**Table of bulk modulus and mean nearest-neighbour distance: crystals that contain silicon**

For 12 crystals that contain silicon, bulk modulus and mean nearest-neighbour distance were calculated with PBEsol, using VASP 6.6.1. The table gives the results.

| crystal | bulk modulus (GPa) | mean nearest-neighbour distance (Å) |
|---|---|---|
| HfNiRuSi2 (I-4m2) | 204 | 2.422 |
| NbMoSi4 (Cmmm) | 200 | 2.640 |
| Ta3Si (Pm-3n) | 212 | 2.612 |
| AlAgSi (P4/nmm) | 87 | 2.512 |
| Ti2Pt2SiGe (P-4m2) | 174 | 2.538 |
| SiGe4SnN8 (R3m) | 229 | 1.929 |
| SrLaCu4Si4 (Cmmm) | 106 | 2.557 |
| SrMgSi (P4/nmm) | 45 | 2.953 |
| CdSiN2 (P3m1) | 152 | 1.833 |
| Zn2SiO4 (Pbam) | 186 | 1.855 |
| Ni2SiGe (P2_1/m) | 168 | 2.292 |
| SiGe2 (I4_1/amd) | 77 | 2.402 |

The bulk modulus ranges from 45 GPa for SrMgSi to 229 GPa for SiGe4SnN8. Sorting by mean nearest-neighbour distance does not bring out any clear order in bulk modulus.